### Calculated minimum direct gaps of crystals that contain aluminium

Listed below are the minimum direct gaps of 15 crystals that contain aluminium, as calculated with PBEsol using VASP 6.6.1. The mean atomic mass is given for reference and is derived from the chemical formula alone.

```
crystal         structure  mean atomic mass (u)  minimum direct gap (eV)
AlIn5AsP5            P3m1                 69.24                    0.457
LiAlF4              P-43m                 18.32                    7.279
AlGa4As3P2          I-4m2                 59.26                    1.197
AlHO2                Pa-3                 15.00                    5.434
Al6AsP5              C222                 32.64                    1.396
ScAlN2             Pca2_1                 24.99                    1.446
ScAlB2N4               Pm                 18.70                    2.381
KAlSi        half-Heusler                 31.39                    0.282
YAlIn2N4            I-4m2                 50.19                    0.226
Al6SeC3S2            P31m                 28.42                    1.853
Ga3AlN4              Amm2                 36.52                    2.200
VAlO4              P6_3mc                 23.65                    3.377
Al3InSbAs3           Ima2                 67.79                    0.569
Al3GaAs2N2          P-4m2                 41.07                    0.609
AlInHgTe2S2            C2                 94.53                    0.728
```

In general, a larger minimum direct gap is accompanied by a lower mean atomic mass. Counter to this tendency, the mean atomic mass of AlGa4As3P2 (59.26 u) is higher than that of KAlSi (31.39 u), even though the minimum direct gap of AlGa4As3P2 is larger (1.197 eV vs 0.282 eV). AlInHgTe2S2 and YAlIn2N4 constitute a further exception. The minimum direct gap of AlInHgTe2S2 (0.728 eV) is larger than that of YAlIn2N4 (0.226 eV), but its mean atomic mass (94.53 u) is higher than that of YAlIn2N4 (50.19 u). The 4 crystals that contain indium have a mean minimum direct gap of 0.495 eV, whereas the mean for the remaining crystals is 2.496 eV.